A comparison of Grüneisen parameter and elastic constant C12 among crystals of the Cu3Au type that contain platinum

The table below lists the Grüneisen parameter and elastic constant C12 of 7 crystals of the Cu3Au type that contain platinum, calculated with PBEsol in Quantum ESPRESSO. Unlike the other columns, the mean atomic mass comes from the formula alone, not from the calculations.

```json
[
  {"crystal": "LiPt3", "mean atomic mass (u)": 148.0, "Grüneisen parameter at 300 K": 2.0, "C12 (GPa)": 170},
  {"crystal": "Cu3Pt", "mean atomic mass (u)": 96.4, "Grüneisen parameter at 300 K": 2.1, "C12 (GPa)": 181},
  {"crystal": "ScPt3", "mean atomic mass (u)": 157.5, "Grüneisen parameter at 300 K": 2.3, "C12 (GPa)": 176},
  {"crystal": "YPt3", "mean atomic mass (u)": 168.5, "Grüneisen parameter at 300 K": 2.3, "C12 (GPa)": 153},
  {"crystal": "ZrPt3", "mean atomic mass (u)": 169.1, "Grüneisen parameter at 300 K": 2.4, "C12 (GPa)": 189},
  {"crystal": "Pt3Pb", "mean atomic mass (u)": 198.1, "Grüneisen parameter at 300 K": 3.1, "C12 (GPa)": 181},
  {"crystal": "Pt3Sn", "mean atomic mass (u)": 176.0, "Grüneisen parameter at 300 K": 3.2, "C12 (GPa)": 195}
]
```

At the two ends of the Grüneisen parameter range stand Pt3Sn, at the top with 3.2, and LiPt3, at the bottom with 2.0. There is a general trend for the mean atomic mass and the Grüneisen parameter to rise together, although it does not hold for every crystal. The trend has exceptions. LiPt3 has a higher mean atomic mass than Cu3Pt (148.0 u against 96.4 u), yet its Grüneisen parameter, 2.0, is smaller than that of Cu3Pt, 2.1.